Electron affinity and minimum direct gap of films with (11-20) faces

The table below lists the electron affinity and minimum direct gap of 8 films with (11-20) faces, calculated with PBE in VASP 6.6.1.

```
crystal           crystal structure   film  electron affinity (eV)  minimum direct gap (eV)
Pb2TeS(11-20)                  R-3m  8.9 Å                   3.527                      1.3
CdMoSnO6(11-20)                P312  8.0 Å                   5.634                      1.6
CsNaCl2(11-20)                 R-3m  4.4 Å                   1.396                      4.5
MgCd2SeS2(11-20)               P3m1  6.3 Å                   3.941                      2.0
InBPN(11-20)                   P3m1  5.1 Å                   4.572                      0.6
ZnCdSe2(11-20)                 P3m1  4.2 Å                   3.641                      2.3
Ca2HN(11-20)                  P-3m1  3.5 Å                   1.239                      0.3
AgSbTe2(11-20)                 R-3m  4.4 Å                   3.595                      0.9
```

CdMoSnO6(11-20) has the largest electron affinity in the table, 5.634 eV, and Ca2HN(11-20) the smallest, 1.239 eV. In this table, the electron affinity and the minimum direct gap show no clear relation. If we take only the 3 crystals that contain cadmium, the mean electron affinity is 4.405 eV, compared with 2.866 eV for the remaining ones.